Each row gives the calculated elastic constant C44, Young's modulus, volume per atom and longitudinal speed of sound for one of 10 elemental crystals. The calculations used PET-MAD-S 1.6, run in UPET 0.3.1.

| crystal | structure | C44 (GPa) | Young's modulus (GPa) | volume per atom (Å³) | longitudinal speed of sound (km/s) |
|---|---|---|---|---|---|
| Si | P6_3/mmc | 45.99 | 137 | 20.19 | 8.4 |
| Ti | fcc | 41.32 | 56 | 17.73 | 5.0 |
| Pd | P6_3/mmc | 33.88 | 111 | 14.94 | 4.4 |
| Ag | P6_3/mmc | 25.90 | 82 | 17.46 | 3.5 |
| Te | P3_121 | 22.65 | 21 | 36.52 | 2.2 |
| Mg | hcp | 20.61 | 52 | 22.77 | 6.1 |
| Lu | hcp | 20.13 | 52 | 28.12 | 2.6 |
| As | Pm-3m | 14.45 | 74 | 19.96 | 4.2 |
| Sb | Pm-3m | 14.42 | 67 | 29.27 | 3.6 |
| Se | Pm-3m | 9.74 | 48 | 22.32 | 4.1 |

A higher Young's modulus generally goes with a smaller volume per atom. Sb and Se depart from this. Sb has the higher Young's modulus (67 GPa against 48 GPa), yet its volume per atom is larger (29.27 Å³ against 22.32 Å³).

Another case concerns Si and Ti. The Young's modulus is higher for Si (137 GPa versus 56 GPa), and yet the volume per atom of Si (20.19 Å³) is larger than that of Ti (17.73 Å³). The volume per atom ranges from 14.94 Å³ for Pd to 36.52 Å³ for Te.